Each of the 6 point defects in crystals that contain sulfur in the table was calculated with PBE in the unnamed plane-wave code, and the rows give the resulting distance to the site's neighbours and maximum gap near the Fermi level.

| crystal | crystal structure | defect | mean distance to neighbours (Å) | max. gap near the Fermi level (eV) |
|---|---|---|---|---|
| KIn2AgS4 | I-4 | 25% Cl | 2.96 | 0.2 |
| Pb4Te2SeS | Fmmm | 25% Cl | 3.27 | 0.3 |
| GeS | – | 25% Sb, sheet | 2.88 | 0.4 |
| Ag4SO | P-43m | N-doped, cell of 24 atoms | 2.03 | 0.7 |
| Sn3Se2S4 | – | Zr-doped, sheet, cell of 36 atoms | 2.65 | 1.0 |
| Mg2ZnSe2S | I-4m2 | 11.1% As | 2.67 | 1.1 |

Crystals with a larger maximum gap near the Fermi level tend to have a smaller distance to the site's neighbours. Mg2ZnSe2S with 11.1% As and N-doped Ag4SO go against this tendency: Mg2ZnSe2S with 11.1% As has the larger maximum gap near the Fermi level (1.1 eV against 0.7 eV), yet its distance to the site's neighbours is larger, 2.67 Å against 2.03 Å. The largest maximum gap near the Fermi level in this set belongs to Mg2ZnSe2S with 11.1% As (1.1 eV) and the smallest to KIn2AgS4 with 25% Cl (0.2 eV).